## Films that contain lithium: band gap and ionisation energy

The table below gathers 8 films that contain lithium and gives their band gap and ionisation energy, all calculated with PBEsol in Quantum ESPRESSO.

| crystal | crystal structure | film | band gap (eV) | ionisation energy (eV) |
|---|---|---|---|---|
| LiCl(110) | rock salt | 16.1 Å | 5.198 | 6.670 |
| LiNbO3(11-20) | R3c | 10.3 Å | 3.131 | 6.992 |
| Li2PtF6(001) | P4_2/mnm | 13.7 Å | 2.300 | 6.893 |
| LiGaO2(11-20) | R-3m | 4.4 Å | 2.035 | 5.512 |
| Rb2LiRhCl6(10-10) | P-3m1 | 11.9 Å | 1.677 | 5.205 |
| NaLi9O5(311) | – | 14 Å, Na at the surface | 1.554 | 2.879 |
| LiInO2(001) | I4_1/amd | 9.3 Å | 1.107 | 5.295 |
| Na3LiS4(11-20) | P-6m2 | 10.8 Å | 1.077 | 4.197 |

Broadly speaking, a larger band gap goes hand in hand with a higher ionisation energy in this table. The trend does not always hold. LiCl(110) has a larger band gap than LiNbO3(11-20) (5.198 eV against 3.131 eV), yet its ionisation energy is lower: 6.670 eV compared with 6.992 eV.